### Formation energy and band gap of crystals that contain oxygen

The formation energy and band gap of 7 crystals that contain oxygen were calculated with the unnamed plane-wave code at the PBEsol level and are collected in the table.

| crystal | formation energy (eV/atom) | band gap (eV) |
|---|---|---|
| Mn3CuO4 (Fmmm) | -1.1966 | 0.0 |
| Cd4Bi2O (I4/mmm) | -0.1326 | 0.0 |
| MoO3 (P4/ncc) | -1.9645 | 0.6 |
| W2S3O3 (Cmm2) | -1.0694 | 0.0 |
| SnPbB2O6 (R-3) | -2.0206 | 3.3 |
| Ba2Zn3As2O2 (I4/mmm) | -1.3206 | 0.2 |
| Hf3Si4GeO16 (P1) | -2.8290 | 4.7 |

In most cases a crystal with a higher formation energy has a smaller band gap. Calculated with PBEsol, band gaps generally come out smaller than measured ones.